Calculated gap between filled and empty levels and maximum shift of a host atom for point defects in crystals that contain aluminium

All 9 point defects in crystals that contain aluminium in the table were calculated in VASP with PBE, and the gap between filled and empty levels and maximum shift of a host atom given are the resulting values.

| crystal | crystal structure | defect | gap between filled and empty levels (eV) | max. shift of a host atom (Å) |
|---|---|---|---|---|
| GaAlN2 | P3m1 | Li interstitial, cell of 37 atoms | 0.00 | 0.115 |
| Al6C3N2 | R-3m | C vacancy (4-fold site), cell of 32 atoms | 0.00 | 0.236 |
| Al2Ga2As3P | P3m1 | P interstitial, cell of 33 atoms | 0.00 | 1.237 |
| Al4AsP3 | Amm2 | As vacancy, −1% biaxial strain in the (001) plane, cell of 31 atoms | 0.03 | 0.468 |
| Al4GaP5 | R3m | P-on-Al antisite (site 2 of 4), cell of 30 atoms | 0.05 | 0.062 |
| Al5Ga2As5P2 | R3m | As-on-P antisite (site 1 of 2), cell of 42 atoms | 1.13 | 0.067 |
| Sc2Al2InN5 | R3m | Sc-on-Al antisite (site 2 of 2), cell of 40 atoms | 1.21 | 0.096 |
| Al2AsP | R3m | P-on-As antisite, cell of 52 atoms | 1.44 | 0.068 |
| Al3GaAsP3 | Pmm2 | As-on-P antisite (site 1 of 3), cell of 32 atoms | 1.45 | 0.065 |

The gap between filled and empty levels and the maximum shift of a host atom run roughly against each other in this table, in that a larger gap between filled and empty levels usually comes with a smaller maximum shift of a host atom. Comparing the P-on-As antisite in Al2AsP and the P-on-Al antisite in Al4GaP5 shows an exception. The gap between filled and empty levels is larger for the P-on-As antisite in Al2AsP (1.44 eV) than for the P-on-Al antisite in Al4GaP5 (0.05 eV). The maximum shift of a host atom, however, is larger for the P-on-As antisite in Al2AsP (0.068 Å) than for the P-on-Al antisite in Al4GaP5 (0.062 Å).